In the following table I have gathered the maximum atomic spin moment, density and mean nearest-neighbour distance of 8 crystals of two elements, which were obtained from PBE calculations carried out in SIESTA.

```json
[
  {"crystal": "Al7Co", "structure": "P-6m2", "max. spin moment of an atom (μB)": 0.543, "density (g/cm³)": 3.3, "mean nearest-neighbour distance (Å)": 2.6895},
  {"crystal": "AlCo", "structure": "CsCl type", "max. spin moment of an atom (μB)": 0.000, "density (g/cm³)": 6.1, "mean nearest-neighbour distance (Å)": 2.4737},
  {"crystal": "CoO", "structure": "P4_2/mmc", "max. spin moment of an atom (μB)": 0.467, "density (g/cm³)": 6.4, "mean nearest-neighbour distance (Å)": 1.8838},
  {"crystal": "Fe2Pt", "structure": "CdI2 type", "max. spin moment of an atom (μB)": 2.856, "density (g/cm³)": 12.5, "mean nearest-neighbour distance (Å)": 2.5393},
  {"crystal": "MnAu", "structure": "CsCl type", "max. spin moment of an atom (μB)": 4.131, "density (g/cm³)": 12.7, "mean nearest-neighbour distance (Å)": 2.7731},
  {"crystal": "Ni2Au", "structure": "I4/mmm", "max. spin moment of an atom (μB)": 0.557, "density (g/cm³)": 13.2, "mean nearest-neighbour distance (Å)": 2.5030},
  {"crystal": "Au3Mo", "structure": "Fm-3m", "max. spin moment of an atom (μB)": 1.138, "density (g/cm³)": 16.3, "mean nearest-neighbour distance (Å)": 2.8352},
  {"crystal": "CoIr", "structure": "P4/mmm", "max. spin moment of an atom (μB)": 1.020, "density (g/cm³)": 16.5, "mean nearest-neighbour distance (Å)": 2.5961}
]
```

In most cases, the crystals with a larger mean nearest-neighbour distance are also the ones whose maximum atomic spin moment is larger, so the two properties tend to rise together. Al7Co does not follow this trend, however: its mean nearest-neighbour distance is larger than that of Fe2Pt (2.6895 Å against 2.5393 Å), yet its maximum atomic spin moment, 0.543 μB, is smaller than the 2.856 μB of Fe2Pt.